Computed Fermi velocity and phonon-limited resistivity at 300 K for crystals of space group Immm

I computed the Fermi velocity and phonon-limited resistivity at 300 K for 13 crystals of space group Immm with PBEsol, using the unnamed code, and collect the results in the following table.

```
crystal	mean Fermi velocity (×10⁵ m/s)	resistivity from phonons at 300 K (μΩ cm)
AlMo3	3.879	27.2
Cu2Ru	3.653	11.7
NiRh2	2.710	11.6
PdRh2	3.238	9.7
PtRu2	4.902	9.1
Cu2Rh	3.063	8.9
TiMo3	5.156	7.9
Rh2Ru	5.038	7.5
Rh2Ir	5.030	6.1
VMo3	6.697	4.7
NbMo3	7.149	4.6
Au2Pt	7.817	2.7
Cu2Ag	10.592	2.3
```

The Fermi velocity and the phonon-limited resistivity at 300 K tend to move in opposite directions: where the Fermi velocity is higher, the phonon-limited resistivity at 300 K is mostly lower. I note an exception in AlMo3 and Cu2Rh: AlMo3 has the higher Fermi velocity (3.879 ×10⁵ m/s, against 3.063 ×10⁵ m/s for Cu2Rh), while its phonon-limited resistivity at 300 K of 27.2 μΩ cm is higher than the 8.9 μΩ cm of Cu2Rh. I find the highest phonon-limited resistivity at 300 K for AlMo3 (27.2 μΩ cm) and the lowest for Cu2Ag (2.3 μΩ cm).